Table of effective electron mass, minimum direct gap, formation energy and effective hole mass: crystals that contain tin

Here are the effective electron mass, minimum direct gap, formation energy and effective hole mass of 8 crystals that contain tin. None of these values is taken from experiment: each comes from my own r2SCAN calculation in VASP 6.6.1.

| crystal | structure | electron mass (mₑ) | minimum direct gap (eV) | formation energy (eV/atom) | hole mass (mₑ) |
|---|---|---|---|---|---|
| Sc2Sn2Se5 | Cm | 0.86 | 1.2 | −1.20 | 0.5 |
| BaSrSn | half-Heusler | 0.96 | 0.5 | −0.73 | 0.6 |
| K2SnBiAsS6 | P3 | 0.61 | 1.8 | −0.74 | 1.1 |
| K2SnBr6 | P4/mnc | 0.50 | 2.0 | −1.48 | 1.3 |
| Ge3Sn9O16 | C222 | 0.51 | 1.8 | −1.58 | 1.3 |
| Sn2O3 | P2_1/c | 0.89 | 1.7 | −1.59 | 1.4 |
| ZrSn2Pb3O9 | P4/mmm | 0.36 | 3.1 | −1.96 | 1.7 |
| Si3Sn2O10 | Imm2 | 0.84 | 3.9 | −2.35 | 3.0 |

In most cases, the crystal with the higher formation energy has the smaller effective hole mass. One counterexample is BaSrSn compared with Sc2Sn2Se5. Its formation energy is higher (−0.73 eV/atom versus −1.20 eV/atom), while its effective hole mass is larger (0.6 mₑ versus 0.5 mₑ). I average the formation energy separately: −1.87 eV/atom for the 4 crystals that contain oxygen, and −1.04 eV/atom for the rest. In this table BaSrSn has the highest formation energy, −0.73 eV/atom, and Si3Sn2O10 the lowest, −2.35 eV/atom.